Properties of crystals that contain iron: degree of spin polarisation near the Fermi level and volume per atom

This table collects calculated degree of spin polarisation near the Fermi level and volume per atom for 14 crystals that contain iron. All values come from vdW-DF-C09 calculations carried out in SIESTA 5.4.2.

| crystal | degree of spin polarisation (%) | volume per atom (Å³) |
|---|---|---|
| Ti2FeTe3Se (Cm) | 35.5 | 21.9 |
| FeSnS3 (R3m) | 65.5 | 18.4 |
| Ba2Fe2S2OF2 (I4/mmm) | 52.6 | 17.4 |
| Ti3Fe3Sn2 (P-6m2) | 1.7 | 15.5 |
| Ca2Fe2S2OF2 (I4/mmm) | 38.7 | 14.0 |
| Cr3Fe3Sn2 (P-6m2) | 16.1 | 13.8 |
| FeNiPd2 (P2/m) | 70.3 | 13.0 |
| BaFeCO2 (P4/mmm) | 3.8 | 12.4 |
| Fe2CoRh (P4/mmm) | 66.1 | 12.0 |
| FePbCO2 (P4/mmm) | 35.8 | 11.6 |
| MnFeBi2O6 (R-3) | 95.5 | 11.6 |
| SrFeO3 (cubic perovskite) | 29.4 | 10.9 |
| CaFeCO2 (P4/mmm) | 8.3 | 10.9 |
| FeNi3 (Cu3Au type) | 57.6 | 10.6 |

The degree of spin polarisation near the Fermi level is highest for MnFeBi2O6 and lowest for Ti3Fe3Sn2, the two values being 95.5 % and 1.7 %. Across the table, the volume per atom does not follow the degree of spin polarisation near the Fermi level in any evident way. The degrees of spin polarisation near the Fermi level of FeSnS3 and Fe2CoRh, 65.5 % and 66.1 %, are nearly equal, whereas their volumes per atom, 18.4 Å³ and 12.0 Å³, are distinctly apart.